Using VASP with r2SCAN, we calculated the band gap and Young's modulus of 8 crystals that contain oxygen. The table summarizes the values.

<table>
<tr><th>crystal</th><th>structure</th><th>band gap (eV)</th><th>Young's modulus (GPa)</th></tr>
<tr><td>Si2GeSnO8</td><td>Cmmm</td><td>3.4</td><td>399.38</td></tr>
<tr><td>HfSiGeSnO8</td><td>Pmmm</td><td>2.1</td><td>303.84</td></tr>
<tr><td>CaTiO3</td><td>cubic perovskite</td><td>2.3</td><td>290.96</td></tr>
<tr><td>ZrGeO4</td><td>Cmmm</td><td>1.9</td><td>290.87</td></tr>
<tr><td>Sr2LuFeO6</td><td>Fm-3m</td><td>0.7</td><td>215.30</td></tr>
<tr><td>VGaO4</td><td>Cmcm</td><td>3.5</td><td>159.35</td></tr>
<tr><td>Ti2Pb2O5</td><td>P4/mmm</td><td>0.0</td><td>148.54</td></tr>
<tr><td>BeWO4</td><td>F-43m</td><td>5.1</td><td>80.65</td></tr>
</table>

The highest Young's modulus in the table belongs to Si2GeSnO8 (399.38 GPa), and the lowest belongs to BeWO4 (80.65 GPa). No consistent pattern links the band gap to the Young's modulus here. Averaged over the 3 crystals that contain germanium, the Young's modulus is 331.36 GPa, compared with 178.96 GPa for the rest.